The table below lists the Grüneisen parameter, longitudinal speed of sound and density of 11 crystals that contain lithium, all calculated with PET-OMAD-S in UPET 0.3.1.

```
crystal,structure,Grüneisen parameter at 300 K,longitudinal speed of sound (km/s),density (g/cm³)
LiZn3,P6_3/mmc,2.37,4.248,6.2
Na3LiTe2,Pn-3m,2.13,3.226,3.1
LiIn2Pt,Heusler,2.09,3.553,10.4
LiAl2Pd,Heusler,1.75,5.700,5.0
Na7LiSe4,P-43m,1.51,4.058,2.7
K4Li4Se3S,I4mm,1.28,4.130,2.7
Li4Al4SiGe3,P-43m,1.15,6.290,3.0
NaLi3Te2,Pn-3m,1.14,3.510,3.3
LiCdBi,half-Heusler,1.01,2.964,7.0
BaSr3Li4P4,C2/m,0.98,5.020,3.4
BaLi,CsCl type,0.41,2.472,3.0
```

The longitudinal speed of sound is highest for Li4Al4SiGe3 (6.290 km/s) and lowest for BaLi (2.472 km/s). Knowing the Grüneisen parameter of a crystal here tells us little about its longitudinal speed of sound, since the two do not appear to be related in any clear way. With a Grüneisen parameter of 1.15 for Li4Al4SiGe3 and 1.14 for NaLi3Te2, the two crystals are close in this respect, but their longitudinal speed of sound values of 6.290 km/s and 3.510 km/s are clearly apart.